# Surface energy, maximum atomic spin moment and density of states near the Fermi level across a set of films with (100) faces

The table lists the surface energy, maximum atomic spin moment and density of states near the Fermi level of 12 films with (100) faces, all calculated with PBE in Quantum ESPRESSO.

| crystal | crystal structure | film | surface energy (J/m²) | max. spin moment of an atom (μB) | DOS within 0.2 eV of the Fermi level (states/eV per atom) |
|---|---|---|---|---|---|
| LaCoSi(100) | P4/nmm | 6.1 Å | 1.2 | 0.00 | 0.9 |
| MnP(100) | Pnma | 10.4 Å | 2.4 | 2.43 | 0.6 |
| NbVO4(100) | P-42_1m | 9.4 Å | 0.8 | 1.42 | 0.4 |
| YMnAs2(100) | P4/nmm | 3.9 Å | 1.1 | 2.24 | 0.6 |
| FeCoPd(100) | I4mm | 5.8 Å | 1.6 | 2.98 | 0.8 |
| MnCoAs2(100) | Pmn2_1 | 5.2 Å | 1.1 | 3.12 | 0.7 |
| TiTaO4(100) | I-4m2 | 7.9 Å | 0.7 | 0.43 | 0.4 |
| YFe2B2(100) | I4/mmm | 5.4 Å | 2.6 | 1.65 | 0.6 |
| MnGeSn(100) | P4/nmm | 10.8 Å | 0.6 | 2.89 | 0.6 |
| ZrCoH3(100) | Cmcm | 5.3 Å | 1.8 | 0.89 | 0.4 |
| VCoCu(100) | I4mm | 6.0 Å | 2.5 | 1.02 | 1.2 |
| Al2CoCuRu2(100) | Cmmm | 6.2 Å | 2.2 | 1.64 | 1.2 |

In this table, density of states near the Fermi level and maximum atomic spin moment show no clear relation.